Crystals of space group Cm that contain sulfur: calculated band gap and volume per atom

Here we compare 14 crystals of space group Cm that contain sulfur in terms of their band gap and volume per atom. The values were computed with rev-vdW-DF2, using VASP.

```
crystal	band gap (eV)	volume per atom (Å³)
ReW2S6	0.0	17.7
NbW3SeS7	0.0	18.4
Mo2SeS3	0.8	18.5
WMoSeS3	0.9	18.6
Re2Se3S	0.0	20.4
W4TeSe6S	0.8	20.9
HfPtSnS6	1.1	21.2
Hf4Se3S5	0.6	23.1
Mn2P2Te3S3	0.0	23.7
Re4Te7S	0.0	24.1
Si2PbS	0.0	24.7
Nb2W2Te7S	0.0	25.2
HfSn2Se5S	0.0	25.6
In3Se2S	0.3	28.8
```

The volume per atom spans a range from 17.7 Å³ for ReW2S6 to 28.8 Å³ for In3Se2S. In this table, the volume per atom and the band gap show no clear relation to each other. With a volume per atom of 18.4 Å³ for NbW3SeS7 and 18.6 Å³ for WMoSeS3, the two crystals are close in this respect, but their band gap values of 0.0 eV and 0.9 eV are clearly apart. If we separate out the 5 crystals that contain tungsten, their mean volume per atom comes to 20.2 Å³, while the rest average 23.3 Å³.